I calculated bulk modulus, Poisson's ratio, longitudinal speed of sound and volume per atom for 16 crystals of two elements with PBEsol, using VASP 6.6.1. The results are collected in the table below.

| crystal | bulk modulus (GPa) | Poisson's ratio | longitudinal speed of sound (km/s) | volume per atom (Å³) |
|---|---|---|---|---|
| Rb2Te (antifluorite) | 13 | 0.31 | 2.483 | 50.1 |
| In2Te5 (I4/m) | 20 | 0.20 | 2.549 | 33.2 |
| Mg3Bi2 (C2/m) | 40 | 0.33 | 3.204 | 27.5 |
| LiPt5 (P6/mmm) | 188 | 0.32 | 4.297 | 17.2 |
| Mg2Ag (I4/mmm) | 54 | 0.28 | 4.465 | 19.1 |
| YP (zinc blende) | 59 | 0.45 | 4.521 | 30.1 |
| HfSe (NiAs type) | 141 | 0.23 | 4.798 | 18.6 |
| InP (zinc blende) | 67 | 0.29 | 4.801 | 25.4 |
| NbPt (Pmma) | 256 | 0.29 | 5.267 | 15.9 |
| NbGa3 (I4/mmm) | 138 | 0.21 | 5.747 | 15.4 |
| AlRu (NiAs type) | 205 | 0.35 | 6.220 | 13.8 |
| VMo3 (Cmmm) | 260 | 0.32 | 6.526 | 14.8 |
| VCr (CsCl type) | 241 | 0.39 | 6.685 | 11.9 |
| Al2Ru (Fddd) | 180 | 0.25 | 7.221 | 13.7 |
| NbP (I4_1md) | 203 | 0.27 | 7.301 | 15.5 |
| TiO2 (Pa-3) | 260 | 0.32 | 9.307 | 9.5 |

In most cases a larger volume per atom goes along with a lower bulk modulus. NbPt and Al2Ru are an exception. NbPt has the larger volume per atom (15.9 Å³ against 13.7 Å³). Yet its bulk modulus is higher, at 256 GPa against 180 GPa.